Point defects in crystals that contain silicon, with gap between filled and empty levels and maximum atomic spin moment

Each of the 13 point defects in crystals that contain silicon in this table has its gap between filled and empty levels and maximum atomic spin moment given, calculated with r2SCAN in GPAW. The crystal structures were relaxed beforehand with PBEsol, a different method from the one used here.

<table>
<tr><th>crystal</th><th>crystal structure</th><th>defect</th><th>gap between filled and empty levels (eV)</th><th>max. spin moment of an atom (μB)</th></tr>
<tr><td>SiO2</td><td>C2</td><td>25% Sb</td><td>1.061</td><td>0.22</td></tr>
<tr><td>TiSi3C4</td><td>Pmm2</td><td>Si vacancy (site 2 of 2), cell of 31 atoms</td><td>0.660</td><td>0.25</td></tr>
<tr><td>SiGe5N8</td><td>I-4</td><td>Ge vacancy (site 2 of 2), cell of 27 atoms</td><td>0.631</td><td>0.30</td></tr>
<tr><td>Si2N2O</td><td>Cmc2_1</td><td>Cu interstitial, cell of 31 atoms</td><td>0.418</td><td>0.23</td></tr>
<tr><td>GeSiC2</td><td>R3m</td><td>C interstitial, cell of 29 atoms</td><td>0.334</td><td>0.26</td></tr>
<tr><td>Cs2SiAs2</td><td>Ibam</td><td>25% Sn</td><td>0.225</td><td>0.20</td></tr>
<tr><td>HfSiC2</td><td>P3m1</td><td>Si vacancy (site 2 of 3), cell of 35 atoms</td><td>0.151</td><td>0.26</td></tr>
<tr><td>Si</td><td>diamond</td><td>Si vacancy, cell of 31 atoms</td><td>0.000</td><td>0.14</td></tr>
<tr><td>LaLuSi2O7</td><td>C2</td><td>25% Al</td><td>0.000</td><td>0.19</td></tr>
<tr><td>Al2Ga2SiO8</td><td>C2/m</td><td>Al vacancy, cell of 25 atoms</td><td>0.000</td><td>0.44</td></tr>
<tr><td>Hf2Si3C5</td><td>P3m1</td><td>P-doped, cell of 30 atoms</td><td>0.000</td><td>0.07</td></tr>
<tr><td>Si3N4</td><td>I-43d</td><td>B-doped, cell of 28 atoms</td><td>0.000</td><td>0.04</td></tr>
<tr><td>Hf2SiSnO8</td><td>Imm2</td><td>Hf vacancy (site 2 of 2), cell of 23 atoms</td><td>0.000</td><td>0.40</td></tr>
</table>

The maximum atomic spin moment and the gap between filled and empty levels vary here without any clear connection.